# Calculated maximum atomic spin moment and degree of spin polarisation near the Fermi level for crystals of three elements

We calculated maximum atomic spin moment and degree of spin polarisation near the Fermi level for 13 crystals of three elements. The method was PBEsol and the program was GPAW 26.7.0. The results are collected in the table below. The atomic positions and cell shapes had already been relaxed with PBE. The present calculations start from those structures. One column needs no calculation at all. The mean atomic mass comes straight from the chemical formula.

| crystal | structure | max. spin moment of an atom (μB) | mean atomic mass (u) | degree of spin polarisation (%) |
|---|---|---|---|---|
| TiRuO4 | Cmmm | 0.8 | 35.49 | 35.72 |
| Fe2CoPd | P-6m2 | 2.7 | 69.26 | 72.36 |
| Fe2CoPd | P4/mmm | 2.8 | 69.26 | 58.77 |
| TiAl4W | F222 | 0.1 | 56.61 | 1.00 |
| SrCoO3 | cubic perovskite | 1.9 | 38.91 | 73.99 |
| MnCo2Pd | P4mm | 3.2 | 69.81 | 27.18 |
| Fe3Pd3Pt2 | P-4m2 | 3.0 | 109.62 | 57.45 |
| FePdPt | P3m1 | 3.0 | 119.12 | 51.81 |
| Fe2PdRu | P4/mmm | 2.4 | 79.80 | 1.91 |
| Cd3NiS4 | Amm2 | 1.2 | 65.52 | 56.13 |
| InCoO3 | P6_3/mmc | 1.4 | 44.35 | 81.27 |
| Mn2CoNi | P2/m | 2.0 | 56.88 | 8.41 |
| MgFe2B2 | I4/mmm | 1.3 | 31.52 | 45.56 |

For the maximum atomic spin moment, the two ends of the range are MnCo2Pd and TiAl4W. MnCo2Pd sits at the top with 3.2 μB, and TiAl4W sits at the bottom with 0.1 μB. The mean atomic mass and the maximum atomic spin moment tend to move together. A crystal with a higher mean atomic mass usually has a larger maximum atomic spin moment as well. The tendency does not hold everywhere. Take TiAl4W and MgFe2B2. The mean atomic mass of TiAl4W is 56.61 u and that of MgFe2B2 is 31.52 u, so TiAl4W has the higher mean atomic mass. Even so, the maximum atomic spin moment of TiAl4W is smaller than that of MgFe2B2, 0.1 μB compared with 1.3 μB. Although TiAl4W and Mn2CoNi agree closely in mean atomic mass (56.61 u against 56.88 u), they differ clearly in maximum atomic spin moment. The values are 0.1 μB and 2.0 μB.